## Calculated volume per atom and lattice parameter b for crystals of space group Pm that contain tellurium

This brief covers 14 crystals of space group Pm that contain tellurium. Their volume per atom and lattice parameter b were calculated with r2SCAN+D3(BJ), run in the unnamed code.

\begin{tabular}{lrr}
\hline
crystal & volume per atom (Å³) & b (Å) \\
\hline
VMo3Te4S4 & 21.343 & 3.26 \\
VMo3Te5S3 & 22.409 & 3.32 \\
Mo4Te3Se5 & 22.445 & 3.39 \\
W4Te3Se5 & 22.502 & 3.39 \\
Mg8TeSeS6 & 23.894 & 4.10 \\
Ti4Te3Se5 & 24.442 & 3.58 \\
HfTiTe6 & 28.128 & 3.83 \\
Bi4Te2SeS3 & 29.386 & 4.17 \\
Y2Bi2Te3S3 & 30.134 & 4.17 \\
Cd4Te2SeS & 30.490 & 4.42 \\
MgZn2CdTe4 & 30.907 & 4.42 \\
Bi2Sb2Te5Se & 32.934 & 4.29 \\
Mg3CdTe4 & 33.555 & 4.57 \\
Bi3SbTe6 & 34.462 & 4.36 \\
\hline
\end{tabular}

The volume per atom and the lattice parameter b broadly move together: crystals with a larger volume per atom generally have a larger lattice parameter b. For Bi2Sb2Te5Se and Cd4Te2SeS the order is different: Bi2Sb2Te5Se has the larger volume per atom (32.934 Å³ versus 30.490 Å³), while its lattice parameter b (4.29 Å) is smaller than that of Cd4Te2SeS (4.42 Å). Values of volume per atom range from 21.343 Å³ for VMo3Te4S4 to 34.462 Å³ for Bi3SbTe6.